Computed heat capacity at 300 K, shear modulus and volume per atom of crystals of space group Cm that contain selenium

The table lists the heat capacity at 300 K, shear modulus and volume per atom of 7 crystals of space group Cm that contain selenium. All values were calculated with PET-OMAD-S in UPET.

| crystal | isobaric heat capacity at 300 K (J/(K·mol of atoms)) | shear modulus (GPa) | volume per atom (Å³) |
|---|---|---|---|
| Tl2Bi2Te3Se | 25 | 15.9 | 32.3 |
| Mg2TeSe | 23 | 12.1 | 29.6 |
| MgZnSe2 | 23 | 18.4 | 24.2 |
| Cd2SeS | 24 | 15.5 | 26.4 |
| MgZn3Se4 | 24 | 22.1 | 23.3 |
| Mg3ZnSe4 | 23 | 15.0 | 25.2 |
| Cd4Te3Se | 24 | 13.1 | 32.7 |

Where the volume per atom was larger, the shear modulus was mostly lower. Not every pair followed it. Tl2Bi2Te3Se had a larger volume per atom than Mg3ZnSe4 (32.3 Å³ against 25.2 Å³), but a shear modulus of 15.9 GPa, which was higher than the 15.0 GPa of Mg3ZnSe4. The 3 crystals that contain tellurium had a mean volume per atom of 31.5 Å³, the others one of 24.8 Å³.